Ionisation energy, electron affinity and band gap computed for films that contain gallium

Below are the ionisation energy, electron affinity and band gap of 13 films that contain gallium. The calculations used r2SCAN+D3(BJ) as implemented in GPAW. Before the calculations, each structure was relaxed using PBE.

| crystal | crystal structure | film | ionisation energy (eV) | electron affinity (eV) | band gap (eV) |
|---|---|---|---|---|---|
| GaSb(110) | zinc blende | 8.8 Å | 4.8 | 4.036 | 0.8 |
| GaN(001) | rock salt | 8.5 Å | 4.9 | 4.311 | 0.6 |
| Ga3Sb2P(100) | I-4m2 | 4.2 Å | 5.0 | 4.114 | 0.8 |
| AlGaTlP3(010) | Imm2 | 6.0 Å | 5.4 | 4.764 | 0.6 |
| GaIn2As3(11-20) | P3m1 | 4.3 Å | 5.4 | 3.616 | 1.8 |
| GaAlAs2(11-20) | – | 10 Å, As at the surface | 5.4 | 4.290 | 1.1 |
| GaInAs2(11-20) | P3m1 | 6.3 Å | 5.5 | 4.346 | 1.1 |
| GaCuSe2(110) | I-42d | 6.0 Å | 5.5 | 4.588 | 0.9 |
| Ga2Se3(010) | Cc | 12.0 Å | 5.7 | 4.078 | 1.6 |
| LiGaSe2(11-20) | R3m | 12.2 Å | 5.8 | 4.572 | 1.3 |
| GaAlN2(11-20) | P3m1 | 6.3 Å | 6.1 | 3.443 | 2.6 |
| Ga2S3(11-20) | R-3c | 9.3 Å | 6.6 | 5.618 | 1.0 |
| Ga2O3(100) | C2/m | 12.1 Å | 7.4 | 4.825 | 2.6 |

Compared pair by pair, the crystal whose band gap is larger usually has the higher ionisation energy too. GaIn2As3(11-20) and Ga2S3(11-20) go against this tendency. GaIn2As3(11-20) has the larger band gap (1.8 eV against 1.0 eV), yet its ionisation energy is lower: 5.4 eV against 6.6 eV.